I calculated the density and density of states near the Fermi level of 8 crystals that contain thallium with PBEsol in Quantum ESPRESSO 7.5, and the results are in the table below. The mean atomic mass needs no calculation of this kind, since it follows from the formula of each crystal.

\begin{tabular}{lrrr}
\hline
crystal & density (g/cm³) & mean atomic mass (u) & DOS within 0.2 eV of the Fermi level (states/eV per atom) \\
\hline
Sr2InTlHg4 (R-3m) & 10.35 & 162.1 & 0.478 \\
HfAlTlBi2 (P-4m2) & 8.86 & 165.6 & 0.694 \\
Sc2TlAs2P (P-6m2) & 4.94 & 79.2 & 0.322 \\
YTlAu2 (Heusler) & 13.58 & 171.8 & 0.423 \\
TlBi (CsCl type) & 11.63 & 206.7 & 0.554 \\
TiAlTlAs2 (P-4m2) & 5.79 & 85.8 & 0.713 \\
Tl4MoS4 (P-43m) & 7.18 & 115.7 & 0.591 \\
TlHgBr3 (cubic perovskite) & 6.57 & 128.9 & 0.163 \\
\hline
\end{tabular}

Of all the crystals here, YTlAu2 has the highest density (13.58 g/cm³), while Sc2TlAs2P has the lowest (4.94 g/cm³). On the whole, the density tends to be higher where the mean atomic mass is higher.

HfAlTlBi2 and Sr2InTlHg4 go against this. The mean atomic mass of HfAlTlBi2 is higher (165.6 u against 162.1 u), but its density is lower than that of Sr2InTlHg4 (8.86 g/cm³ against 10.35 g/cm³). The larger volume per atom of HfAlTlBi2 accounts for its lower density. It is 31.035 Å³, against 26.006 Å³ for Sr2InTlHg4, which more than makes up for the heavier atoms of HfAlTlBi2.